Films that contain indium and their surface energy and band gap

The table lists the surface energy and band gap of 8 films that contain indium. All values were calculated with PBE in GPAW.

```json
[
  {"crystal": "InNiCu(11-20)", "crystal structure": "P3m1", "film": "6.5 Å", "surface energy (J/m²)": 0.997, "band gap (eV)": 0.00},
  {"crystal": "InSn(010)", "crystal structure": "C2/m", "film": "5.7 Å", "surface energy (J/m²)": 0.293, "band gap (eV)": 0.00},
  {"crystal": "In2Cu(010)", "crystal structure": "C2/m", "film": "7.1 Å", "surface energy (J/m²)": 0.404, "band gap (eV)": 0.00},
  {"crystal": "InMo3Te3(0001)", "crystal structure": "P6_3/m", "film": "11.5 Å", "surface energy (J/m²)": 0.747, "band gap (eV)": 0.00},
  {"crystal": "InBi(100)", "crystal structure": "P4/nmm", "film": "9.9 Å", "surface energy (J/m²)": 0.369, "band gap (eV)": 0.00},
  {"crystal": "InCuSe2(11-20)", "crystal structure": "R3m", "film": "4.2 Å", "surface energy (J/m²)": 0.203, "band gap (eV)": 1.18},
  {"crystal": "InAuTe2(11-20)", "crystal structure": "R3m", "film": "6.9 Å", "surface energy (J/m²)": 0.192, "band gap (eV)": 0.41},
  {"crystal": "YInN2(001)", "crystal structure": "I4_1/amd", "film": "9.4 Å", "surface energy (J/m²)": 0.970, "band gap (eV)": 0.00}
]
```

In this table, the surface energy of InNiCu(11-20) is the highest, at 0.997 J/m². That of InAuTe2(11-20) is the lowest, at 0.192 J/m². There is an inverse trend between the band gap and the surface energy. Crystals with a larger band gap mostly show a lower surface energy. InCuSe2(11-20) and InAuTe2(11-20) go against this trend. InCuSe2(11-20) has the larger band gap of the two, 1.18 eV against 0.41 eV. Yet its surface energy is higher: 0.203 J/m² against 0.192 J/m².